The table below lists the mean nearest-neighbour distance and density of 18 crystals that contain tellurium, all of which I calculated with PBEsol in CP2K.

| crystal | mean nearest-neighbour distance (Å) | density (g/cm³) |
|---|---|---|
| PdSnTe2S2 (P2/m) | 2.6144 | 6.3 |
| Hg4TeSe3 (P-43m) | 2.7069 | 7.8 |
| SnPbTeS (Pmmn) | 2.9825 | 6.9 |
| ZnCdTe2 (R3m) | 2.6978 | 5.7 |
| SnPbTeSe (P2/m) | 3.0997 | 7.2 |
| MnCdTe2 (P3m1) | 2.7510 | 5.3 |
| ZnCd3Te2Se2 (Pm) | 2.6061 | 5.6 |
| Ba2Ti2Te3Se3 (P-6m2) | 2.8429 | 5.7 |
| Pb4TeSeS2 (P2/m) | 3.0372 | 7.7 |
| ZnTe (P6_422) | 2.6873 | 6.2 |
| WMo2TeO12 (Imm2) | 1.8588 | 5.1 |
| AlInCu2Te4 (I-4) | 2.6161 | 5.6 |
| Bi3AsTe5Se (Cm) | 2.9610 | 7.4 |
| Hg2Pb2TeSe3 (Fmm2) | 2.7783 | 6.8 |
| Sn5TeSe4 (C2/m) | 3.0133 | 6.1 |
| Sb4Te3Se3 (Cm) | 2.8437 | 6.3 |
| LuTe (WC type) | 3.0298 | 9.3 |
| WMoTeO9 (P3m1) | 1.8922 | 5.5 |

As far as I can see, the mean nearest-neighbour distance tends to be larger where the density is higher, with some exceptions. An example that breaks the pattern is Hg4TeSe3 compared with Sn5TeSe4. Its density (7.8 g/cm³) is higher than that of Sn5TeSe4 (6.1 g/cm³), and still its mean nearest-neighbour distance (2.7069 Å) is smaller than the 3.0133 Å of Sn5TeSe4. I found that AlInCu2Te4 and WMoTeO9 are very close in density, with 5.6 g/cm³ and 5.5 g/cm³, while the mean nearest-neighbour distance is 2.6161 Å for the first and 1.8922 Å for the second. The 3 crystals that contain cadmium have a mean density of 5.5 g/cm³, while the others have a mean of 6.7 g/cm³. The density ranges from 5.1 g/cm³ for WMo2TeO12 to 9.3 g/cm³ for LuTe. Not all of these crystals are necessarily possible to make, and calculations like mine cannot show which are. Some exist only on paper.